Point defects in crystals that contain indium compared by change in volume per atom, distance to the site's neighbours and substitution energy

Using UPET 0.3.1 with PET-OMat-S+D3(BJ), we calculated the change in volume per atom, distance to the site's neighbours and substitution energy of 12 point defects in crystals that contain indium. Here are the numbers.

<table>
<tr><th>crystal</th><th>crystal structure</th><th>defect</th><th>change in volume (%)</th><th>mean distance to neighbours (Å)</th><th>substitution energy (eV)</th></tr>
<tr><td>InCuO2</td><td>P6_3/mmc</td><td>Pb-doped, cell of 32 atoms</td><td>2.516</td><td>2.3540</td><td>2.06</td></tr>
<tr><td>Li2AlInSe4</td><td>I-4</td><td>Si-doped, cell of 32 atoms</td><td>−0.500</td><td>2.3026</td><td>1.79</td></tr>
<tr><td>In4Se3S</td><td>P3m1</td><td>As-doped, cell of 32 atoms</td><td>−0.287</td><td>2.6028</td><td>1.45</td></tr>
<tr><td>In6SbAs2P3</td><td>P3m1</td><td>Sn-doped, cell of 36 atoms</td><td>1.287</td><td>2.7546</td><td>1.21</td></tr>
<tr><td>InSe</td><td>P6_3/mmc</td><td>Si-doped, cell of 32 atoms</td><td>−1.298</td><td>2.4417</td><td>1.19</td></tr>
<tr><td>In2TeSe</td><td>P6_3mc</td><td>Sn-doped, cell of 32 atoms</td><td>0.322</td><td>2.7564</td><td>0.75</td></tr>
<tr><td>Ga3InSe4</td><td>P3m1</td><td>Cd-doped, cell of 48 atoms</td><td>−0.628</td><td>2.6223</td><td>0.74</td></tr>
<tr><td>Ga2In2Se3S</td><td>P3m1</td><td>Mn-doped, cell of 32 atoms</td><td>−1.430</td><td>2.4435</td><td>0.60</td></tr>
<tr><td>AlGa2InAs4</td><td>R3m</td><td>Zn-doped, cell of 48 atoms</td><td>−0.185</td><td>2.4648</td><td>0.56</td></tr>
<tr><td>AlIn5Sb2P4</td><td>P3m1</td><td>Sn-doped, cell of 36 atoms</td><td>−0.393</td><td>2.7505</td><td>0.28</td></tr>
<tr><td>Al2In2Sb3As</td><td>Pm</td><td>Te-doped, cell of 32 atoms</td><td>1.758</td><td>2.8373</td><td>0.15</td></tr>
<tr><td>In4Te2SeS</td><td>P3m1</td><td>Br-doped, cell of 32 atoms</td><td>2.138</td><td>2.8795</td><td>0.14</td></tr>
</table>

- As a rule of thumb for this table, the larger the distance to the site's neighbours, the lower the substitution energy, although the trend is not strict.
- One exception is Sn-doped In6SbAs2P3 compared with Mn-doped Ga2In2Se3S: Sn-doped In6SbAs2P3 has the larger distance to the site's neighbours of the two (2.7546 Å against 2.4435 Å), yet its substitution energy is higher (1.21 eV against 0.60 eV).
- Sn-doped In2TeSe is another exception: its distance to the site's neighbours is larger than that of Zn-doped AlGa2InAs4 (2.7564 Å against 2.4648 Å), yet its substitution energy is higher (0.75 eV against 0.56 eV).
- The distance to the site's neighbours is largest for Br-doped In4Te2SeS (2.8795 Å) and smallest for Si-doped Li2AlInSe4 (2.3026 Å).
- The 3 crystals that contain antimony have a mean distance to the site's neighbours of 2.7808 Å, compared with 2.5408 Å for the others.
- For Sn-doped In6SbAs2P3 the distance to the site's neighbours is 2.7546 Å and for Sn-doped AlIn5Sb2P4 it is 2.7505 Å, which is nearly the same. The substitution energies differ clearly, though, at 1.21 eV and 0.28 eV.

For the defects, we take the neutral charge state and measure energies against the pure elements as the source and sink of atoms.